GPAW calculations with SCAN provided the effective electron mass, density and volume per atom of the 6 crystals of space group P-4m2 in the table. Whether each of these crystals can be prepared is not determined by such calculations. Some are known only as theoretical structures.

```
crystal      electron mass (mₑ)  density (g/cm³)  volume per atom (Å³)
Al2SbP                    0.266             3.50                24.482
ZnBeS2                    0.404             3.42                16.817
Al2Ga2SbAs3               0.090             4.61                24.315
Al2SbAs                   0.176             4.02                25.858
Li2Zn2AsP                 0.293             4.29                16.179
AlGa2InAs4                0.051             5.01                24.083
```

Where the effective electron mass is larger, the density is mostly lower. Although Li2Zn2AsP has a larger effective electron mass than Al2SbP (0.293 mₑ and 0.266 mₑ), its density of 4.29 g/cm³ is higher than the 3.50 g/cm³ of Al2SbP. ZnBeS2 has the largest effective electron mass in the table, 0.404 mₑ. The smallest value, 0.051 mₑ, belongs to AlGa2InAs4.